Using the unnamed code with PBE, we computed the band gap and effective electron mass of 8 crystals of space group R3m, and the table reports the results.

```
crystal     band gap (eV)  electron mass (mₑ)
HfSi7C8              1.10                0.52
Si7SnC8              0.40                0.44
Si9Ge                0.55                0.27
SiGe                 0.51                0.26
NbAu3SeS3            0.43                0.23
Cs2InTlCl6           0.58                0.20
InGaZnO4             1.11                0.18
Al2In3N5             0.40                0.08
```

For HfSi7C8 and InGaZnO4, the band gap is nearly the same, 1.10 eV and 1.11 eV, whereas the effective electron mass differs clearly, 0.52 mₑ compared with 0.18 mₑ. The effective electron mass does not follow the band gap in any evident way here.